The values in the following table are the mean nearest-neighbour distance and minimum optical phonon frequency of 10 crystals of space group Pmm2. I obtained them from MACE-MPA-0 calculations carried out in MACE. Of the quantities listed, only the mean atomic mass is not a calculated value, because it is given by the formula.

| crystal | mean atomic mass (u) | mean nearest-neighbour distance (Å) | min. optical phonon at Γ (cm⁻¹) |
|---|---|---|---|
| GaTlSeO | 92.3 | 2.2451 | 36.03 |
| TiVSi2 | 38.7 | 2.5468 | 82.21 |
| Na2HgGeO4 | 47.9 | 2.1297 | −320.18 |
| Mn2Ni6Pd3Pt | 81.4 | 2.5840 | 76.24 |
| Zr2HfSiO8 | 43.1 | 1.9836 | −222.13 |
| KLaSn2O6 | 51.1 | 2.2079 | 48.62 |
| ZrVCu6 | 65.4 | 2.5779 | 102.92 |
| Zn4Te2SeS | 78.5 | 2.4936 | 50.93 |
| Sr2ZrPbO6 | 57.0 | 2.1905 | −36.52 |
| Ti2BrN | 47.4 | 2.3028 | 66.39 |

No crystal here exceeds the minimum optical phonon frequency of ZrVCu6, which is 102.92 cm⁻¹, and none falls below that of Na2HgGeO4, which is −320.18 cm⁻¹. Where one crystal has a larger mean nearest-neighbour distance than another, its minimum optical phonon frequency is usually higher too. The minimum optical phonon frequency of GaTlSeO is lower than that of KLaSn2O6 (36.03 cm⁻¹ against 48.62 cm⁻¹), even though GaTlSeO has the larger mean nearest-neighbour distance (2.2451 Å against 2.2079 Å). A mean minimum optical phonon frequency of −98.84 cm⁻¹ for the 5 crystals that contain oxygen stands against a mean of 75.74 cm⁻¹ for all others. In the table of phonon frequencies, a negative value stands for an imaginary frequency. Where one appears, I take it to mean that the structure is not stable in this form.